Here are 9 films with (11-20) faces, each with its band gap and electron affinity. None of these numbers is measured. They come from vdW-DF-C09 calculations that I ran in SIESTA 5.4.2. All structures were first relaxed with PBEsol, and the calculations start from those.

| crystal | crystal structure | film | band gap (eV) | electron affinity (eV) |
|---|---|---|---|---|
| LiTaO3(11-20) | R3c | 5.1 Å | 3.88 | 2.453 |
| MgZn4Se4S(11-20) | R3m | 4.0 Å | 2.87 | 3.178 |
| ScAlN2(11-20) | P3m1 | 6.7 Å | 2.36 | 1.991 |
| GaAs(11-20) | wurtzite | 4.0 Å | 1.79 | 3.643 |
| Mg3ZnO4(11-20) | R-3m | 7.5 Å | 1.39 | 3.005 |
| Ga3SbP2(11-20) | P3m1 | 8.0 Å | 0.87 | 3.989 |
| MgGeN2(11-20) | P3m1 | 12.8 Å | 0.63 | 3.885 |
| MgPbSeC(11-20) | R3m | 3.9 Å | 0.63 | 4.424 |
| GaInSbN(11-20) | P3m1 | 7.8 Å | 0.20 | 4.286 |

- If I sort the table by electron affinity, MgPbSeC(11-20) comes out on top at 4.424 eV and ScAlN2(11-20) at the bottom at 1.991 eV.
- The band gap and the electron affinity largely move against each other: the larger the one, the smaller the other, as a rule.
- The tendency does not hold for LiTaO3(11-20) compared with ScAlN2(11-20). Although the band gap of LiTaO3(11-20) is larger (3.88 eV against 2.36 eV), its electron affinity, 2.453 eV, is larger than the 1.991 eV of ScAlN2(11-20).